### On the density and elastic constant C12 of crystals that contain platinum

The following table holds calculated density and elastic constant C12 for 11 crystals that contain platinum. The calculations used PET-OMAD-S and were run in UPET 0.3.1.

| crystal | structure | density (g/cm³) | C12 (GPa) |
|---|---|---|---|
| LiMg2Pt | P6_3/mmc | 6.0 | 51.58 |
| LiIn2Pt | Heusler | 10.4 | 88.54 |
| Pt3Sn7 | Im-3m | 10.7 | 91.88 |
| Al2Cu4Pt | R3m | 9.1 | 103.31 |
| PtGe2 | fluorite | 10.5 | 117.77 |
| LiGaAuPt | F-43m | 13.1 | 134.25 |
| PtMo6Si | Pm-3 | 11.2 | 143.01 |
| Cu3Pt2 | P-3m1 | 13.0 | 164.02 |
| Ta2Pt6Si | P-6 | 18.7 | 248.90 |
| Nb3Pt4 | I4/mmm | 15.5 | 256.53 |
| V3Pt4 | I4/mmm | 15.5 | 290.45 |

The elastic constant C12 ranges from 51.58 GPa for LiMg2Pt to 290.45 GPa for V3Pt4. A higher elastic constant C12 is, for the most part, accompanied by a higher density. V3Pt4 and Ta2Pt6Si go against this tendency: V3Pt4 has the higher elastic constant C12 of the two (290.45 GPa against 248.90 GPa), yet its density, 15.5 g/cm³, is lower than that of Ta2Pt6Si, 18.7 g/cm³.